Results for crystals of space group P1: mean nearest-neighbour distance, effective electron mass and band gap

The mean nearest-neighbour distance, effective electron mass and band gap in this table rest on calculations with r2SCAN+D3(BJ) in VASP and cover 17 crystals of space group P1.

```
crystal	mean nearest-neighbour distance (Å)	electron mass (mₑ)	band gap (eV)
Se5S	2.303	0.275	1.3
P8TeSe11	2.293	1.034	1.8
In4Se3S	2.619	0.269	1.4
H2SeO3	1.213	1.160	4.8
ZrSn3Se3S5	2.582	0.493	0.8
H2SO3	1.160	1.453	5.9
Si2Sb2TeS5	2.280	0.606	1.1
SiSbTe2S	2.425	0.199	0.9
Be4I5Br3	2.287	0.870	4.7
Bi3Sb3Te3Se4S2	2.797	0.146	0.8
GeSn3Se4S4	2.385	0.290	1.9
Ge3SnSe4S4	2.292	0.642	1.8
P8Se11S	2.259	0.986	2.0
TeH2O3	1.245	0.828	3.9
BiSb5Te3Se4S2	2.780	0.136	0.7
In4SeS3	2.569	0.304	1.5
AlIn2Se3	2.492	0.163	1.4
```

- The mean nearest-neighbour distance ranges from 1.160 Å for H2SO3 to 2.797 Å for Bi3Sb3Te3Se4S2.
- The table shows a tendency for the effective electron mass to be smaller when the mean nearest-neighbour distance is larger.
- Against the trend, the effective electron mass of P8TeSe11 is larger than that of Si2Sb2TeS5, 1.034 mₑ against 0.606 mₑ, although its mean nearest-neighbour distance is larger, 2.293 Å against 2.280 Å.
- Likewise, ZrSn3Se3S5 has a larger mean nearest-neighbour distance than Se5S (2.582 Å against 2.303 Å) and still a larger effective electron mass (0.493 mₑ against 0.275 mₑ).
- Se5S and P8TeSe11 have nearly the same mean nearest-neighbour distance (2.303 Å and 2.293 Å) but clearly different effective electron masses (0.275 mₑ and 1.034 mₑ).